Calculated outward shift of the neighbours, maximum shift of a host atom and defect formation energy of point defects in crystals that contain tin

We look at the outward shift of the neighbours, maximum shift of a host atom and defect formation energy of 12 point defects in crystals that contain tin. The numbers are calculated, not measured. The method is PBE, and the program is GPAW 26.7.0.

| crystal | crystal structure | defect | mean outward shift of neighbours (Å) | max. shift of a host atom (Å) | defect formation energy (eV) |
|---|---|---|---|---|---|
| Ge5SnN8 | F-43m | Ge-on-N antisite (next to 3 Ge and 1 Sn), cell of 28 atoms | 0.250 | 0.60 | 6.425 |
| SiSnC2 | P3m1 | C-on-Si antisite (site 1 of 3), cell of 36 atoms | -0.243 | 0.25 | 4.788 |
| GeSnSe4 | – | Sn vacancy, sheet, cell of 35 atoms | -0.164 | 0.69 | 3.534 |
| Si7Sn5 | P3m1 | Sn vacancy (site 5 of 5), cell of 35 atoms | -0.480 | 0.63 | 2.929 |
| Cu2HgSnS4 | I-42m | S-on-Sn antisite, cell of 32 atoms | -0.006 | 0.28 | 2.917 |
| Si3Ge4Sn | P3m1 | Ge vacancy (site 4 of 4), cell of 31 atoms | -0.183 | 0.64 | 2.860 |
| Ge7Sn | I-42m | Sn vacancy, cell of 31 atoms | -0.364 | 0.38 | 2.317 |
| Si3GeSn2 | P3m1 | Ge vacancy, cell of 23 atoms | -0.425 | 0.45 | 1.556 |
| GeSnO4 | P2_1/c | Ge-on-Sn antisite, cell of 24 atoms | -0.101 | 0.11 | 0.893 |
| Ge2SnN4 | Imma | Sn-on-Ge antisite (6-fold site), cell of 28 atoms | 0.097 | 0.12 | 0.538 |
| Si5Ge6Sn | Cm | Sn-on-Si antisite (site 4 of 5), cell of 36 atoms | 0.166 | 0.17 | 0.174 |
| Si11Sn | Cm | Sn-on-Si antisite (site 7 of 11), cell of 36 atoms | 0.164 | 0.20 | -1.105 |

The range of the defect formation energy runs from -1.105 eV for the Sn-on-Si antisite in Si11Sn to 6.425 eV for the Ge-on-N antisite in Ge5SnN8. A higher defect formation energy usually means a larger maximum shift of a host atom in this table. The link is a tendency, not an exact one. The C-on-Si antisite in SiSnC2 and the Ge vacancy in Si3Ge4Sn do not fit the tendency. The C-on-Si antisite in SiSnC2 has a higher defect formation energy (4.788 eV, against 2.860 eV for the Ge vacancy in Si3Ge4Sn). Its maximum shift of a host atom is smaller all the same (0.25 Å, against 0.64 Å). The defect formation energy of the Sn vacancy in Si7Sn5 is 2.929 eV, and that of the S-on-Sn antisite in Cu2HgSnS4 is 2.917 eV. These are close. The maximum shift of a host atom is not: 0.63 Å for the Sn vacancy in Si7Sn5, 0.28 Å for the S-on-Sn antisite in Cu2HgSnS4.